Calculations with PBE in Quantum ESPRESSO gave the maximum atomic spin moment and formation energy of the 11 crystals of space group R-3m in this table. The mean atomic mass follows directly from the formula and is not a calculated value.

```
crystal,max. spin moment of an atom (μB),formation energy (eV/atom),mean atomic mass (u)
Li2Mn3NiO8,2.36,-1.6958,26.10
Li3NbV3O8,1.56,-2.2337,26.30
NaFeO2,3.85,-1.3779,27.71
MgMn3Cu2O8,2.54,-1.5962,31.73
Mn3Fe2O5,4.01,-1.0829,35.65
Mn2SO,3.93,-0.8711,39.48
CrMoC2,1.63,0.0827,42.99
CoCu,1.71,0.1435,61.24
Fe2Co4SiSb,2.76,-0.1131,62.16
AlInCo4Ru2,1.62,0.0674,72.46
Zr2Co3Os,0.46,-0.3304,91.58
```

At 0.1435 eV/atom, the formation energy of CoCu is the highest. At -2.2337 eV/atom, that of Li3NbV3O8 is the lowest. Crystals with a higher formation energy mostly have a higher mean atomic mass.

CrMoC2 breaks this tendency: its formation energy is higher than that of Zr2Co3Os (0.0827 eV/atom against -0.3304 eV/atom), yet its mean atomic mass is lower (42.99 u against 91.58 u). Split the table: 6 crystals contain oxygen, with a mean formation energy of -1.4763 eV/atom. The others average -0.0300 eV/atom. Calculations of this kind do not show whether all of these crystals can be made, and some exist only on paper.